# Crystals of space group P3m1 that contain selenium and their formation energy, mean nearest-neighbour distance and density

For this table we took 12 crystals of space group P3m1 that contain selenium and ran MACE-MPA-0 calculations in MACE 0.3.16 to get their formation energy, mean nearest-neighbour distance and density. The mean atomic mass was simply worked out from each formula and was not part of the calculated results.

```
crystal     mean atomic mass (u)  formation energy (eV/atom)  mean nearest-neighbour distance (Å)  density (g/cm³)
InAuSe2                   117.43                     -0.2833                                2.612            6.490
HgPbSe2                   141.43                     -0.2953                                2.806            6.512
ZnHg2Se3                  117.25                     -0.3539                                2.605            6.846
ZnHgSe2                   105.98                     -0.4365                                2.550            6.480
Mn3CdSe4                   74.14                     -0.4707                                2.596            4.475
ZnHgSeO                    90.23                     -0.4793                                2.248            7.793
Sr3SiSe                    73.98                     -0.7644                                3.119            3.477
MgZnTeSe                   74.06                     -0.8618                                2.577            4.296
Sr3GeSe                    82.89                     -0.8669                                3.142            3.824
Sr3SnSe                    92.11                     -0.8694                                3.229            3.850
MgCdSe2                    73.66                     -0.9465                                2.631            4.256
Mg2Zn4SeS5                 45.78                     -0.9668                                2.396            3.485
```

We saw formation energy follow mean atomic mass in the main, so that a higher mean atomic mass usually went with a higher formation energy. An exception we marked was Sr3SnSe. Its mean atomic mass of 92.11 u was higher than the 74.14 u of Mn3CdSe4, but its formation energy of -0.8694 eV/atom came out lower than the -0.4707 eV/atom of Mn3CdSe4. We saw the same thing again with Sr3GeSe and Sr3SiSe. Of the two, Sr3GeSe had the higher mean atomic mass (82.89 u versus 73.98 u), and still it had the lower formation energy, -0.8669 eV/atom versus -0.7644 eV/atom. Going down the group in the series Sr3SiSe -0.7644 eV/atom, Sr3GeSe -0.8669 eV/atom, Sr3SnSe -0.8694 eV/atom, the formation energy fell at every step.